Computed values of densities of states near the Fermi level for crystals that contain selenium

In the table that follows, 9 crystals that contain selenium are listed together with their densities of states near the Fermi level, as calculated with LDA in SIESTA. The geometries had been obtained in advance by relaxation with r2SCAN. Unlike the other quantities, the mean atomic mass follows from the formula and is not a calculated result.

| crystal | structure | DOS within 0.2 eV of the Fermi level (states/eV per atom) | mean atomic mass (u) |
|---|---|---|---|
| Cu3Se2 | P-42_1m | 0.83 | 70 |
| CoCu2PbSe4 | I-42m | 0.70 | 89 |
| TaNbSe8 | P422 | 0.26 | 91 |
| HfCoCu2Se4 | I-42m | 0.58 | 85 |
| Nb5Se3S | Cm | 0.55 | 82 |
| Hf5Se3S | Cm | 0.47 | 129 |
| Zr5Se3S | Cm | 0.66 | 81 |
| ZnCu2PbSe4 | I-4 | 0.31 | 89 |
| TiCoCu2Se4 | I-42m | 0.69 | 69 |

The density of states near the Fermi level tends to be lower where the mean atomic mass is higher. Comparison of CoCu2PbSe4 with Nb5Se3S shows a departure from this pattern. The mean atomic mass of CoCu2PbSe4 is higher (89 u compared with 82 u), whereas its density of states near the Fermi level is higher (0.70 states/eV per atom compared with 0.55 states/eV per atom). Among the crystals listed, Cu3Se2 has the highest density of states near the Fermi level, at 0.83 states/eV per atom, whereas the lowest density of states near the Fermi level, 0.26 states/eV per atom, belongs to TaNbSe8.